For 13 crystals that contain strontium, density and density of states near the Fermi level were computed. The method was AM05, and the program was SIESTA. The table shows the results.

```
crystal                    density (g/cm³)  DOS within 0.2 eV of the Fermi level (states/eV per atom)
SrTaO3 (cubic perovskite)              8.1                                                      0.220
SrAg2Ge2 (I4/mmm)                      7.0                                                      0.299
Sr2TaSnO6 (P4/mmm)                     6.6                                                      0.072
Sr2TlAgO4 (P4/mmm)                     6.0                                                      0.039
KSrFe4As4 (C2/m)                       6.0                                                      0.826
Sr2ZrNbO6 (I4/m)                       5.7                                                      0.226
Sr2ZrNbO6 (P4/mmm)                     5.5                                                      0.196
Sr2TiNbO6 (I4/m)                       5.5                                                      0.205
Sr2TiNbO6 (P4/mmm)                     5.5                                                      0.208
SrCaSn2Se6 (Imm2)                      4.9                                                      0.172
SrLa (CsCl type)                       4.5                                                      1.657
SrCd2S3 (Cmmm)                         4.4                                                      0.132
SrMg (CsCl type)                       2.6                                                      0.818
```

SrTaO3 has the highest density in the table, 8.1 g/cm³. The lowest density belongs to SrMg, with 2.6 g/cm³. The density varies without clear relation to the density of states near the Fermi level.